Crystals that contain boron: minimum direct gaps

The minimum direct gaps of 8 crystals that contain boron were calculated with DD-r2SCANH, using the unnamed plane-wave code, and are given in the table. Structures were relaxed beforehand with HSE06. Mean atomic mass is not a calculated result. It follows from the formula.

| crystal | mean atomic mass (u) | minimum direct gap (eV) |
|---|---|---|
| InCu2BS4 (I-4) | 48 | 2.57 |
| BP (wurtzite) | 21 | 3.57 |
| Li2InBS4 (I-4) | 33 | 4.83 |
| LiAgB2S4 (I-4) | 33 | 3.83 |
| LiAgB2Se4 (I-4) | 57 | 3.26 |
| LiAgB2Te4 (I-4) | 81 | 2.25 |
| LiAgB2O4 (I-4) | 25 | 6.86 |
| BN (zinc blende) | 12 | 11.64 |

Mean atomic mass tends to be lower where minimum direct gap is larger. Compare Li2InBS4 and BP. Li2InBS4 has a larger minimum direct gap (4.83 eV vs 3.57 eV), but its mean atomic mass is higher: 33 u vs 21 u. The minimum direct gap of BN, 11.64 eV, is the largest in the table. That of LiAgB2Te4, 2.25 eV, is the smallest.